For 14 point defects in crystals that contain strontium, the following table gives the change in volume per atom and distance to the site's neighbours as calculated with PET-OMat-S in UPET 0.3.1.

\begin{tabular}{lrrrr}
\hline
crystal & crystal structure & defect & change in volume (\%) & mean distance to neighbours (Å) \\
\hline
Sr2Sc2As2C & P-6m2 & Ag-doped, cell of 28 atoms & -3.42 & 2.861 \\
SrCl2 & fluorite & Ag-doped, cell of 24 atoms & -2.18 & 2.980 \\
SrO & rock salt & Cd-doped, cell of 32 atoms & -1.43 & 2.563 \\
SrSnO3 & Imma & Fe-doped, cell of 30 atoms & -1.43 & 2.039 \\
SrCaW2O8 & I-4 & V-doped, cell of 24 atoms & -1.10 & 1.756 \\
SrAl4 & I4/mmm & Na-doped, cell of 25 atoms & -0.74 & 3.485 \\
SrB6 & Pm-3m & Ca-doped, cell of 56 atoms & -0.41 & 3.075 \\
Sr3SiO & Pnma & Ge-doped, cell of 40 atoms & 0.16 & 3.383 \\
Sr2TiMnO6 & P4/mmm & V-doped, cell of 40 atoms & 0.20 & 1.911 \\
SrAl2 & cubic Laves & 6.25\% Ba & 0.67 & 3.505 \\
BaSrZrTiO6 & F-43m & 8.33\% N & 0.82 & 2.075 \\
SrIr2 & cubic Laves & Ru-doped, cell of 24 atoms & 0.98 & 2.735 \\
SrZrO3 & Pnma & S-doped, cell of 40 atoms & 2.73 & 2.432 \\
SrAl4O7 & C2/c & Se-doped, cell of 24 atoms & 5.10 & 2.383 \\
\hline
\end{tabular}

We looked for a connection between the distance to the site's neighbours and the change in volume per atom in these data, but there is no clear one. The mean distance to the site's neighbours is 2.318 Å among the 8 crystals that contain oxygen, compared with 3.107 Å among the rest.